Calculated Young's modulus, Poisson's ratio and elastic constant C44 for crystals that contain iron

For each of 13 crystals that contain iron, the Young's modulus, Poisson's ratio and elastic constant C44 were calculated with PET-OMat-S, using UPET, and are entered in the table.

| crystal | Young's modulus (GPa) | Poisson's ratio | C44 (GPa) |
|---|---|---|---|
| Fe3PdIr3 (R3) | 234 | 0.2956 | 78.5 |
| CrFe3O6 (R3) | 231 | 0.2975 | 91.6 |
| MnFeCo2 (P4/mmm) | 227 | 0.2620 | 115.4 |
| InFe3O6 (R3) | 183 | 0.3227 | 65.2 |
| MnFeNi (I4mm) | 162 | 0.2283 | 101.4 |
| Mn4Fe5Pt (P4/mmm) | 160 | 0.3445 | 114.2 |
| InFe3 (Cu3Au type) | 141 | 0.3107 | 97.6 |
| Mg3FeS8 (R-3) | 115 | 0.2564 | 49.4 |
| InFeBi2O6 (R3) | 105 | 0.3242 | 38.4 |
| Fe3Ag (Cu3Au type) | 82 | 0.3927 | 68.6 |
| FeCuSbAs (P3m1) | 76 | 0.3610 | 20.2 |
| VFeBi (half-Heusler) | 72 | 0.4165 | 10.6 |
| LiFePO4 (R-3) | 60 | 0.3689 | 9.0 |

Of all entries, Fe3PdIr3 shows the highest Young's modulus (234 GPa) and LiFePO4 the lowest (60 GPa). Most crystals with a higher elastic constant C44 have a higher Young's modulus too, but the trend is not strict. Against the trend, Mn4Fe5Pt has a Young's modulus of 160 GPa, lower than the 234 GPa of Fe3PdIr3, even though its elastic constant C44 of 114.2 GPa is higher than the 78.5 GPa of Fe3PdIr3.